## Values of Debye temperature and elastic constant C11 for crystals that contain boron

This table lists the Debye temperature and elastic constant C11 of 20 crystals that contain boron, calculated with SevenNet-0 in SevenNet. The mean atomic mass isn't a calculated result. It follows directly from the formula.

```
crystal             elastic Debye temperature (K)  C11 (GPa)  mean atomic mass (u)
In2BAs3 (P3m1)                             198.97       75.3                 77.54
RbZn2BBr2O3 (R32)                          209.38       70.7                 48.32
RbZn2BCl2O3 (R32)                          226.76       77.5                 38.44
AlB4Sb4N (R3m)                             311.47      142.9                 57.13
LiPbBO4 (I-4)                              314.78       98.5                 41.28
InBPN (P3m1)                               338.59      132.4                 42.65
Sr3BPO3 (P6_3/mmc)                         341.45      112.1                 44.08
LaLuRh6B4 (P6/mmm)                         360.21      288.4                 81.22
MoB2 (P6/mmm)                              390.44      458.5                 39.19
Mg2Ni3B (R-3m)                             446.10      235.5                 39.25
TaB2 (P6/mmm)                              450.61      497.1                 67.52
SiPbB2O6 (R-3)                             477.93      293.6                 35.29
Ca3BPO3 (P6_3/mmc)                         479.10      126.0                 26.25
ZrCoBC (P4/nmm)                            485.99      315.4                 43.24
TaB2 (P6_3/mmc)                            521.20      478.3                 67.52
B2AsP (P-4m2)                              541.03      243.8                 31.88
Al2InB3N6 (P3m1)                           673.50      269.8                 23.77
B2PN (R3m)                                 806.75      378.8                 16.65
MgB2 (P6/mmm)                              815.08      359.0                 15.31
BN (zinc blende)                          1508.61      585.8                 12.41
```

Crystals with a higher Debye temperature tend to have a higher elastic constant C11 as well. B2AsP doesn't follow this tendency: its Debye temperature is higher than that of MoB2 (541.03 K against 390.44 K), yet its elastic constant C11 is lower (243.8 GPa against 458.5 GPa). The mean elastic constant C11 is 129.7 GPa across the 6 crystals that contain oxygen, compared with 318.6 GPa across the others.